**Computed change in volume per atom and distance to the site's neighbours for point defects in crystals that contain bismuth**

We calculate change in volume per atom and distance to the site's neighbours for 7 point defects in crystals that contain bismuth with rVV10, running the unnamed code, and list the results below.

| crystal | crystal structure | defect | change in volume (%) | mean distance to neighbours (Å) |
|---|---|---|---|---|
| GeBiSb3Te7 | P3m1 | Sn-doped, cell of 48 atoms | 0.69 | 3.1613 |
| Bi2Se3 | R-3m | S-doped, cell of 35 atoms | -0.53 | 3.0749 |
| SnBiSbTe4 | C2/m | In-doped, cell of 42 atoms | -0.46 | 3.2157 |
| Bi3SbTe6 | R3m | Ge-doped, cell of 40 atoms | -1.30 | 3.1251 |
| BiTeF | P6_3mc | Sb-doped, cell of 24 atoms | -1.52 | 3.0136 |
| Bi2S2O | P4/nmm | 12.5% Sb | -0.75 | 2.2532 |
| SiBi4Te7 | P-3m1 | Sb-doped, cell of 48 atoms | -0.04 | 3.2031 |

The distance to the site's neighbours is largest for In-doped SnBiSbTe4 (3.2157 Å) and smallest for Bi2S2O with 12.5% Sb (2.2532 Å). The distance to the site's neighbours and the change in volume per atom tend to rise together here: a larger distance to the site's neighbours usually comes with a larger change in volume per atom. Not every pair follows the pattern. For In-doped SnBiSbTe4 and Sn-doped GeBiSb3Te7, the distances to the site's neighbours are 3.2157 Å and 3.1613 Å, so In-doped SnBiSbTe4 has the larger distance to the site's neighbours, yet the changes in volume per atom are -0.46 % and 0.69 %, and the change in volume per atom of In-doped SnBiSbTe4 is the smaller one. Sn-doped GeBiSb3Te7 matches Ge-doped Bi3SbTe6 closely in distance to the site's neighbours (3.1613 Å against 3.1251 Å) but not in change in volume per atom, where it has 0.69 % against -1.30 %.